Maximum zone-centre phonon frequency without LO shift and mean nearest-neighbour distance computed for a set of crystals that contain zirconium

Each of the 8 crystals that contain zirconium in the table was calculated with PBE in SIESTA, and the table gives the resulting maximum zone-centre phonon frequency without LO shift and mean nearest-neighbour distance.

```
crystal   structure  max. phonon at Γ, no LO shift (cm⁻¹)  mean nearest-neighbour distance (Å)
Zr2Cd        I4/mmm                                 178.5                               3.0817
ZrTaCN       P4/mmm                                 594.0                               2.2563
LiZr      CsCl type                                 421.9                               2.9134
Zr3Sn         Pm-3n                                 237.7                               2.9103
Zr2SN2        P-3m1                                 575.3                               2.2832
Zr4As4C      I4/mmm                                 354.9                               2.5339
ZrVN2         P-6m2                                 647.9                               2.1570
ZrCo2Si6     I4/mmm                                 397.9                               2.3830
```

In maximum zone-centre phonon frequency without LO shift, the table spans from Zr2Cd, at 178.5 cm⁻¹, up to ZrVN2, at 647.9 cm⁻¹. In most pairs of crystals, the one with the larger mean nearest-neighbour distance has the lower maximum zone-centre phonon frequency without LO shift. The tendency does not hold for LiZr and Zr4As4C. Although the mean nearest-neighbour distance of LiZr is larger (2.9134 Å compared with 2.5339 Å), its maximum zone-centre phonon frequency without LO shift of 421.9 cm⁻¹ is higher than the 354.9 cm⁻¹ of Zr4As4C. Among the 3 crystals that contain nitrogen, the maximum zone-centre phonon frequency without LO shift averages 605.7 cm⁻¹. For the remaining crystals, the average is 318.2 cm⁻¹.